Results for films with (001) faces: ionisation energy and surface energy

For this part of the work we calculated the ionisation energy and surface energy of 18 films with (001) faces, using PBEsol as implemented in VASP, and the results are collected in the table below.

| crystal | crystal structure | film | ionisation energy (eV) | surface energy (J/m²) |
|---|---|---|---|---|
| CdCl2(001) | Pnnm | 7.8 Å | 7.713 | 0.2 |
| LiF(001) | rock salt | 4.0 Å | 7.693 | 0.3 |
| SnO2(001) | Pbcn | 7.9 Å | 7.295 | 1.6 |
| BiPO4(001) | Cmcm | 14.4 Å | 7.272 | 0.4 |
| Ti2GeO6(001) | C2 | 17.8 Å | 7.062 | 1.6 |
| LuGaO3(001) | C2/m | 11.9 Å | 6.465 | 1.7 |
| PbF2(001) | P2_12_12_1 | 12.1 Å | 6.451 | 0.3 |
| MgTi2O5(001) | Cmcm | 15.0 Å | 6.125 | 1.3 |
| Na3AsS4(001) | I-43m | 14.0 Å | 5.945 | 0.3 |
| PtI2(001) | P2_1/c | 13.6 Å | 5.780 | 0.5 |
| ZnO(001) | rock salt | 8.5 Å | 5.193 | 0.8 |
| ZrO2(001) | rutile | 8.1 Å | 5.185 | 1.9 |
| Sc2SnO5(001) | Cmcm | 5.2 Å | 4.817 | 1.5 |
| Cu2S(001) | P4_32_12 | 5.2 Å | 4.674 | 0.6 |
| PbSe(001) | rock salt | 18.3 Å | 4.471 | 0.2 |
| SnTe2(001) | Pa-3 | 14.9 Å | 4.203 | 0.1 |
| Rb2CaH4(001) | I4/mmm | 14.6 Å | 4.023 | 0.1 |
| Ba2SnO4(001) | I4/mmm | 19.9 Å | 3.800 | 0.5 |

Knowing the surface energy of a crystal in this table tells us little about its ionisation energy. The mean surface energy of the 9 crystals that contain oxygen is 1.3 J/m². The crystals that remain have a mean surface energy of 0.3 J/m².